Calculated density of states near the Fermi level and degree of spin polarisation near the Fermi level for crystals that contain lithium

For 6 crystals that contain lithium, I give the density of states near the Fermi level and degree of spin polarisation near the Fermi level below. These are calculated values, obtained with LAK as implemented in VASP. The geometries come from an earlier relaxation with PBE.

```
crystal            DOS within 0.2 eV of the Fermi level (states/eV per atom)  degree of spin polarisation (%)
NaLiMn2S4 (Pm)                                                           0.5                            100.0
LiFeAs (P4/nmm)                                                          0.5                             19.7
LiFeH4 (Cmmm)                                                            0.4                             86.3
NaLiMn2Se4 (Pm)                                                          0.4                            100.0
Li2MnSn (Heusler)                                                        0.3                             20.5
NaLiMn2Te4 (Pm)                                                          0.3                             97.1
```

The density of states near the Fermi level does not follow the degree of spin polarisation near the Fermi level in any clear way here. The crystals that contain sodium, 3 in number, average 99.0 % in degree of spin polarisation near the Fermi level, while the rest average 42.2 %.